This brief covers 10 crystals that contain gallium. Their band gap and volume per atom, as listed in the table, were calculated with PBE+D3 in CP2K 2026.2.

| crystal | structure | band gap (eV) | volume per atom (Å³) |
|---|---|---|---|
| GaPO4 | I-4 | 4.56 | 14.72 |
| Al2GaN3 | Cm | 3.34 | 10.88 |
| GaCuS2 | I-42d | 0.74 | 18.72 |
| LiGaS2 | R3m | 0.66 | 19.73 |
| GaAlAs2 | P3m1 | 0.65 | 23.33 |
| CaGaGeH | P3m1 | 0.44 | 17.55 |
| GaIn4Sb3AsP | Cm | 0.00 | 31.14 |
| GaHgTeSe | P-6m2 | 0.00 | 31.70 |
| AlGa2InSb2As2 | Pm | 0.00 | 27.86 |
| Al2Ga2Sb2AsP | Pm | 0.00 | 25.70 |

- As a rule, though not without exception, the crystals with a larger band gap show a smaller volume per atom.
- The tendency does not hold for LiGaS2 compared with CaGaGeH. Although the band gap of LiGaS2 is larger, 0.66 eV as opposed to 0.44 eV, its volume per atom of 19.73 Å³ is larger than the 17.55 Å³ of CaGaGeH.
- Of the crystals listed, 3 contain antimony. Their mean band gap is 0.00 eV, while that of the others is 1.48 eV.